Results for crystals of space group P-6m2: density, volume per atom and formation energy

Each of the 13 crystals of space group P-6m2 in the table was calculated with PBE in VASP 6.6.1, and the rows give the resulting density, volume per atom and formation energy.

```
crystal,density (g/cm³),volume per atom (Å³),formation energy (eV/atom)
Mn3Fe3Sn2,8.512,13.893,0.08
LiHfGa,8.260,17.098,-0.22
ZnCd3O4,6.390,15.156,-1.05
W5MoN6,14.686,10.357,-0.13
Mn6PdIr,11.072,11.778,-0.08
LiY2ZnIn2,5.669,23.423,-0.40
Zn2In3Ag3,8.196,20.230,0.06
NbReB4,9.450,9.441,-0.37
Al4SbPS3,3.120,21.099,-0.33
CoCuSn2,8.221,18.175,-0.01
Ni2Ir2SiGe,13.024,12.804,-0.30
Ni2Cu3Ag3,8.838,14.835,0.27
In2Ni3Cu,8.989,14.449,0.00
```

The volume per atom spans from 9.441 Å³ for NbReB4 to 23.423 Å³ for LiY2ZnIn2. In most pairs of crystals, the one with the higher density has the smaller volume per atom.

CoCuSn2 and ZnCd3O4 go against this tendency: CoCuSn2 has the higher density (8.221 g/cm³ against 6.390 g/cm³), yet its volume per atom is larger, 18.175 Å³ against 15.156 Å³. Comparing CoCuSn2 with ZnCd3O4, the volume per atom is larger for CoCuSn2, but the mean atomic mass is larger as well, 90.0 u against 58.3 u. This is why CoCuSn2 is the denser crystal. Averaged over the 3 crystals that contain zinc, the volume per atom is 19.603 Å³, and over the remaining ones it is 14.393 Å³. Volumes calculated with PBE tend to be slightly larger than measured ones, which makes the densities slightly too low.